**Table of densities of states near the Fermi level for crystals of space group P4/mmm**

Using GPAW 26.7.0 with PBEsol+D3(BJ), densities of states near the Fermi level were computed for 7 crystals of space group P4/mmm, and these values make up the table below. The crystal structures used here had previously been relaxed with PBE. The mean atomic mass is not a calculated result: it follows directly from the formula.

```
crystal   mean atomic mass (u)  DOS within 0.2 eV of the Fermi level (states/eV per atom)
CsNaAu2                 137.46                                                       0.08
GaSb                     95.74                                                       0.41
MgCuBiBr                 94.18                                                       0.55
CaZnSn2                  85.72                                                       0.48
MgCuSbBr                 72.38                                                       0.61
MgCuAsBr                 60.67                                                       0.60
MgCuPBr                  49.68                                                       0.62
```

Next, set mean atomic mass against density of states near the Fermi level. On the whole, the crystals with a higher mean atomic mass are those with a lower density of states near the Fermi level. Against the tendency, MgCuBiBr combines a higher mean atomic mass than CaZnSn2 (94.18 u against 85.72 u) with a density of states near the Fermi level that is higher (0.55 states/eV per atom against 0.48 states/eV per atom).

Along MgCuPBr 0.62 states/eV per atom, MgCuAsBr 0.60 states/eV per atom, MgCuSbBr 0.61 states/eV per atom, MgCuBiBr 0.55 states/eV per atom, where one element moves down its group, the density of states near the Fermi level does not change steadily in one direction. If only the 4 crystals that contain bromine are taken, the mean density of states near the Fermi level is 0.59 states/eV per atom. Without them it is 0.32 states/eV per atom.